**Mean nearest-neighbour distance, band gap and refractive index of crystals that contain germanium**

The mean nearest-neighbour distance, band gap and refractive index shown for the following 19 crystals that contain germanium were obtained by calculation, with PBE as the method and VASP as the code. Mean atomic masses are derived from the formulas and are not outputs of the calculations.

| crystal | structure | mean nearest-neighbour distance (Å) | band gap (eV) | long-wavelength refractive index | mean atomic mass (u) |
|---|---|---|---|---|---|
| MgGeP2 | I-42d | 2.404 | 1.488 | 3.089 | 39.7 |
| MgTi2GeO6 | R3 | 1.944 | 1.704 | 2.634 | 28.9 |
| TiGeO4 | Pmn2_1 | 1.920 | 1.556 | 2.453 | 30.7 |
| TiGeO3 | P4mm | 1.918 | 1.729 | 2.409 | 33.7 |
| ZrHfTiGeO8 | Pmmm | 1.984 | 1.486 | 2.366 | 43.2 |
| Hf2TiGeO8 | Pmmm | 1.982 | 1.677 | 2.337 | 50.5 |
| HfTiGe2O8 | I-4m2 | 1.813 | 2.743 | 2.300 | 41.6 |
| Zr3GeO8 | Cmmm | 2.010 | 2.257 | 2.249 | 39.5 |
| MgGeN2 | Pna2_1 | 1.929 | 2.635 | 2.243 | 31.2 |
| Si3Ge3N8 | P-6 | 1.775 | 3.002 | 2.165 | 29.6 |
| HfSi2GeO8 | Pmmm | 1.862 | 1.615 | 2.062 | 36.3 |
| HfGeN2O | Cc | 1.841 | 3.340 | 2.030 | 59.0 |
| TiGe2O6 | C2 | 1.767 | 3.997 | 1.789 | 32.1 |
| GeC2O6 | C222 | 1.430 | 3.990 | 1.786 | 21.4 |
| LiGeBO4 | I-4 | 1.603 | 4.488 | 1.741 | 22.1 |
| GeSnO4 | I-4 | 1.804 | 2.696 | 1.710 | 42.6 |
| GeO2 | C222_1 | 1.753 | 3.239 | 1.663 | 34.9 |
| Zr2GeO6 | C222 | 1.849 | 4.500 | 1.661 | 39.0 |
| GeO2 | P6_322 | 1.750 | 3.097 | 1.629 | 34.9 |

As a rule, the band gap is smaller where the refractive index is higher, though the trend is not strict. One exception is HfTiGe2O8. Its refractive index of 2.300 is higher than the 2.062 of HfSi2GeO8, but its band gap, 2.743 eV, is larger than that of HfSi2GeO8, 1.615 eV. A further case is HfGeN2O compared with GeSnO4. Although HfGeN2O has the higher refractive index (2.030 versus 1.710), its band gap is larger, at 3.340 eV versus 2.696 eV. A similar refractive index does not mean a similar band gap. For Zr2GeO6 and GeO2 (P6_322), the refractive index is 1.661 and 1.629, while the band gap is 4.500 eV and 3.097 eV. Of all entries, GeO2 (P6_322) shows the lowest refractive index, 1.629, while MgGeP2 shows the highest, 3.089. On average, the refractive index is 2.655 for the 3 crystals that contain magnesium, and 2.022 for the rest.